**Calculated Fermi velocity and mean nearest-neighbour distance of crystals that contain hafnium**

Listed are 13 crystals that contain hafnium together with their Fermi velocity and mean nearest-neighbour distance. The values were calculated in VASP with LDA.

```
crystal   structure  mean Fermi velocity (×10⁵ m/s)  mean nearest-neighbour distance (Å)
MgHfAs2        R-3m                             6.5                               2.6863
HfTiN2        P-6m2                             5.3                               2.1521
HfTaN2       P4/mmm                            10.3                               2.2024
HfP       NiAs type                             5.0                               2.6046
HfTiGe2       P-6m2                             3.9                               2.7232
HfMoN2        P-3m1                             3.9                               2.1935
SrHfPt2        Amm2                             4.6                               2.7546
HfTiSi2        Cmmm                             4.3                               2.6093
MgHfP2         R-3m                             6.4                               2.6025
HfRh3    Cu3Au type                             4.4                               2.7317
HfSi           Cmmm                             5.4                               2.7010
HfVSi2         Pmmm                             3.9                               2.6131
HfWN2         P-6m2                             2.9                               2.1800
```

Comparing the mean nearest-neighbour distance with the Fermi velocity across the table reveals no evident trend. The mean nearest-neighbour distance hardly distinguishes HfTaN2 (2.2024 Å) from HfWN2 (2.1800 Å), whereas the Fermi velocity does, being 10.3 ×10⁵ m/s for the former and 2.9 ×10⁵ m/s for the latter.